Table of films with (100) faces with density of states near the Fermi level, mean nearest-neighbour distance and surface energy

The numbers below are calculated, not measured: density of states near the Fermi level, mean nearest-neighbour distance and surface energy for 11 films with (100) faces, obtained with PBEsol in VASP.

```json
[
  {"crystal": "Zr4ZnPt(100)", "crystal structure": "C2/m", "film": "16.3 Å", "DOS within 0.2 eV of the Fermi level (states/eV per atom)": 1.113, "mean nearest-neighbour distance (Å)": 2.8367, "surface energy (J/m²)": 2.198},
  {"crystal": "FeCo2Ni(100)", "crystal structure": "I-4m2", "film": "3.5 Å", "DOS within 0.2 eV of the Fermi level (states/eV per atom)": 1.315, "mean nearest-neighbour distance (Å)": 2.3527, "surface energy (J/m²)": 2.797},
  {"crystal": "IrWO4(100)", "crystal structure": "Cmmm", "film": "9.8 Å", "DOS within 0.2 eV of the Fermi level (states/eV per atom)": 0.600, "mean nearest-neighbour distance (Å)": 1.9381, "surface energy (J/m²)": 1.908},
  {"crystal": "NiCu6(100)", "crystal structure": "C2/m", "film": "12.4 Å", "DOS within 0.2 eV of the Fermi level (states/eV per atom)": 0.434, "mean nearest-neighbour distance (Å)": 2.4626, "surface energy (J/m²)": 1.833},
  {"crystal": "Co2Pd(100)", "crystal structure": "Immm", "film": "3.9 Å", "DOS within 0.2 eV of the Fermi level (states/eV per atom)": 1.187, "mean nearest-neighbour distance (Å)": 2.3774, "surface energy (J/m²)": 2.361},
  {"crystal": "TiMoC(100)", "crystal structure": "I-4m2", "film": "6.3 Å", "DOS within 0.2 eV of the Fermi level (states/eV per atom)": 0.785, "mean nearest-neighbour distance (Å)": 2.0236, "surface energy (J/m²)": 2.385},
  {"crystal": "CoCu(100)", "crystal structure": "C2/m", "film": "8.1 Å", "DOS within 0.2 eV of the Fermi level (states/eV per atom)": 0.964, "mean nearest-neighbour distance (Å)": 2.3941, "surface energy (J/m²)": 2.040},
  {"crystal": "Ag3Sn(100)", "crystal structure": "Pmmn", "film": "11.9 Å", "DOS within 0.2 eV of the Fermi level (states/eV per atom)": 0.287, "mean nearest-neighbour distance (Å)": 2.9164, "surface energy (J/m²)": 0.771},
  {"crystal": "MgSc2Ga2(100)", "crystal structure": "P4/mbm", "film": "10.8 Å", "DOS within 0.2 eV of the Fermi level (states/eV per atom)": 0.924, "mean nearest-neighbour distance (Å)": 2.7242, "surface energy (J/m²)": 1.577},
  {"crystal": "MgCu2O3(100)", "crystal structure": "Pmmn", "film": "6.0 Å", "DOS within 0.2 eV of the Fermi level (states/eV per atom)": 0.763, "mean nearest-neighbour distance (Å)": 1.8791, "surface energy (J/m²)": 1.024},
  {"crystal": "FeNi3(100)", "crystal structure": "Pmmn", "film": "8.0 Å", "DOS within 0.2 eV of the Fermi level (states/eV per atom)": 1.065, "mean nearest-neighbour distance (Å)": 2.4255, "surface energy (J/m²)": 2.357}
]
```

The highest surface energy in the table belongs to FeCo2Ni(100) (2.797 J/m²). The lowest belongs to Ag3Sn(100) (0.771 J/m²). Density of states near the Fermi level and surface energy broadly move in the same direction in this set: a higher density of states near the Fermi level tends to come with a higher surface energy. Zr4ZnPt(100) and TiMoC(100) go against the trend. The density of states near the Fermi level is higher for Zr4ZnPt(100) (1.113 states/eV per atom versus 0.785 states/eV per atom), but the surface energy of Zr4ZnPt(100) (2.198 J/m²) is lower than that of TiMoC(100) (2.385 J/m²). A further case is MgSc2Ga2(100) against IrWO4(100). With 0.924 states/eV per atom against 0.600 states/eV per atom, MgSc2Ga2(100) has the higher density of states near the Fermi level, but its surface energy is lower: 1.577 J/m² against 1.908 J/m². If you take the 3 entries that contain cobalt, their surface energy averages 2.399 J/m². For the others the average is 1.757 J/m².